### Table of Debye temperature, Young's modulus and net spin moment per atom: crystals that contain cobalt

Calculations with PBE in VASP give the Debye temperature, Young's modulus and net spin moment per atom of the 18 crystals that contain cobalt collected in the table.

```
crystal,elastic Debye temperature (K),Young's modulus (GPa),net moment per atom (μB)
CoAg3 (Cu3Au type),237.4,85.0,0.43
AlCoAgPt (P4mm),231.5,87.2,0.30
FeCoF4 (Cmmm),396.8,87.3,0.22
CoAg (P4/nmm),292.8,116.6,0.86
InFeCo2 (Heusler),375.6,169.6,1.28
TiAl2Co2 (I4/mmm),492.9,174.8,0.51
GaCo (CsCl type),397.7,176.6,0.01
Co3PbC (Pm-3m),380.7,198.2,0.44
CoNiCu (I4mm),440.7,204.8,0.74
TiVMnCo (P4mm),485.4,212.7,0.22
FeCo4 (I4/mmm),466.4,223.9,1.82
MnGaCo2 (Heusler),466.3,227.3,1.03
Fe3Co (Fm-3m),500.5,243.4,2.32
Co2PdPt (Pmmm),377.6,244.6,1.13
Co3Rh (Cu3Au type),453.2,245.2,1.48
FeCoNi2 (P4/mmm),497.8,250.1,1.40
ZnCo3C (Pm-3m),568.8,291.1,0.22
Co3Mo (Cu3Au type),557.5,359.5,0.19
```

There is a tendency for Young's modulus and Debye temperature to go together: a higher Young's modulus generally comes with a higher Debye temperature. Compare Co2PdPt with TiAl2Co2. The Young's modulus of Co2PdPt is 244.6 GPa, that of TiAl2Co2 174.8 GPa, and yet the Debye temperature of Co2PdPt (377.6 K) is lower than that of TiAl2Co2 (492.9 K).